For this exercise I calculated the minimum direct gaps of 8 crystals that contain titanium with HSE03, running VASP 6.6.1, and collected the results in the table below. Before these calculations, I relaxed the crystal structures with a different method, PBE. The formula alone fixes the mean atomic mass, so this column does not depend on the calculations.

| crystal | structure | minimum direct gap (eV) | mean atomic mass (u) |
|---|---|---|---|
| Ba2ZrTiO6 | P4/mmm | 3.474 | 51.0 |
| ZrTiO4 | Cmmm | 3.490 | 33.8 |
| TiPbSO2 | Amm2 | 1.984 | 63.8 |
| Sr2HfTiO6 | I4/m | 3.940 | 49.8 |
| TiGeO4 | Pnc2 | 3.949 | 30.7 |
| SrTiO3 | cubic perovskite | 3.300 | 36.7 |
| ZrTiO4 | P-4m2 | 3.644 | 33.8 |
| ZrTiSe4 | Cmmm | 0.224 | 75.8 |

In most cases, the crystals whose mean atomic mass is higher are those whose minimum direct gap is smaller. Among the exceptions I count Sr2HfTiO6 and ZrTiO4 (Cmmm). Here the crystal with the higher mean atomic mass, Sr2HfTiO6 (49.8 u against 33.8 u), has the larger minimum direct gap (3.940 eV against 3.490 eV). The largest minimum direct gap in the table belongs to TiGeO4 (3.949 eV), the smallest to ZrTiSe4 (0.224 eV).